Calculated gap between filled and empty levels and defect formation energy of point defects in crystals that contain zinc

Using GPAW 26.7.0 at the PBE level, we obtain the gap between filled and empty levels and defect formation energy for 11 point defects in crystals that contain zinc. The table below summarizes them.

\begin{tabular}{lrrrr}
\hline
crystal & crystal structure & defect & gap between filled and empty levels (eV) & defect formation energy (eV) \\
\hline
Zn2SnO4 & spinel & Sn vacancy, cell of 27 atoms & 0.00 & 8.450 \\
MgZn2Cd3S6 & P3m1 & Mg-on-S antisite (site 4 of 6), cell of 36 atoms & 0.16 & 5.683 \\
ZnS & P6\_3mc & S interstitial, cell of 37 atoms & 1.60 & 3.953 \\
MgZn5O6 & P31m & O vacancy (site 2 of 3), cell of 35 atoms & 1.81 & 3.740 \\
ZnSnP2 & P-4m2 & P-on-Zn antisite, cell of 32 atoms & 0.00 & 3.034 \\
ZnCdO2 & Cm & O vacancy (site 4 of 6), cell of 35 atoms & 0.94 & 2.855 \\
K4ZnP2 & R-3m & Zn vacancy, cell of 27 atoms & 0.00 & 2.845 \\
MgZnO2 & R-3m & Zn-on-Mg antisite, −1.6\% biaxial strain in the (0001) plane, cell of 28 atoms & 2.25 & 2.826 \\
Mg3ZnO4 & P-6m2 & Zn-on-Mg antisite (site 1 of 2), cell of 32 atoms & 1.88 & 2.568 \\
ZnTe & I-4m2 & Zn vacancy, −1.2\% biaxial strain in the (001) plane, cell of 31 atoms & 0.00 & 2.319 \\
MgZn4O5 & Cm & O interstitial, cell of 31 atoms & 1.14 & 1.671 \\
\hline
\end{tabular}

Across the table, the defect formation energy and the gap between filled and empty levels vary without a recognizable pattern. Averaged over the 5 crystals that contain magnesium, the gap between filled and empty levels is 1.45 eV. For the rest of the table it is 0.42 eV. All defects here carry no charge. Their energies assume that atoms are exchanged with the pure elements.